The table below lists the outward shift of the neighbours and maximum shift of a host atom I have calculated so far for 8 phosphorus vacancies in crystals that contain phosphorus, using PET-MAD-S 1.6 in UPET 0.3.1.

| crystal | crystal structure | defect | mean outward shift of neighbours (Å) | max. shift of a host atom (Å) |
|---|---|---|---|---|
| BaIr2P2 | I4/mmm | P vacancy, cell of 24 atoms | 0.017 | 0.079 |
| MoP | WC type | P vacancy, +1.2% biaxial strain in the (0001) plane, cell of 35 atoms | 0.044 | 0.092 |
| Ca3Ag3AsP2 | P-6 | P vacancy (next to 6 Ag and 3 Ca), cell of 26 atoms | -0.083 | 0.143 |
| Al3In2P5 | R3m | P vacancy (site 4 of 5), cell of 29 atoms | -0.221 | 0.370 |
| Ga5AsP4 | Cm | P vacancy (site 4 of 4), cell of 29 atoms | -0.116 | 0.454 |
| Ga4In3As2P5 | Cm | P vacancy (site 3 of 5), cell of 27 atoms | -0.136 | 0.508 |
| Al2Ga4As3P3 | Cm | P vacancy (site 1 of 3), cell of 35 atoms | -0.029 | 0.591 |
| Al3In3Sb2AsP3 | Pmm2 | P vacancy (next to 3 Al and 1 In), cell of 47 atoms | -0.478 | 2.627 |

As far as I can see, the outward shift of the neighbours tends to run against the maximum shift of a host atom: where the maximum shift of a host atom is larger, the outward shift of the neighbours is usually smaller. The trend does not hold for the P vacancy in Al2Ga4As3P3 and the P vacancy in Al3In2P5. Although the maximum shift of a host atom of the P vacancy in Al2Ga4As3P3 is larger (0.591 Å compared with 0.370 Å), its outward shift of the neighbours of -0.029 Å is larger than the -0.221 Å of the P vacancy in Al3In2P5.

Averaged over the 3 crystals that contain aluminium, the maximum shift of a host atom is 1.196 Å. For the rest it is 0.255 Å. The maximum shift of a host atom ranges from 0.079 Å for the P vacancy in BaIr2P2 to 2.627 Å for the P vacancy in Al3In3Sb2AsP3.